### Crystals of space group I-42m: elastic constant C13 and elastic constant C12

The elastic constant C13 and elastic constant C12 of 8 crystals of space group I-42m were calculated with r2SCAN, using GPAW 26.7.0, and are collected in the table.

| crystal | C13 (GPa) | C12 (GPa) |
|---|---|---|
| Mg2InCuS4 | 57.96 | 60 |
| GaInAg2S4 | 56.29 | 60 |
| InCd2AgSe4 | 46.45 | 47 |
| NaMg2AlSe4 | 39.25 | 35 |
| NaAlCd2Te4 | 30.09 | 29 |
| Cu2HgCl4 | 16.68 | 22 |
| Cu2HgBr4 | 15.64 | 21 |
| Cu2HgI4 | 15.00 | 19 |

Along Cu2HgCl4 22 GPa, Cu2HgBr4 21 GPa, Cu2HgI4 19 GPa, where one element moves down its group, the elastic constant C12 falls throughout. There is a general tendency for the elastic constant C12 to increase with the elastic constant C13. The mean elastic constant C12 is 56 GPa over the 3 crystals that contain indium and 25 GPa over the remainder.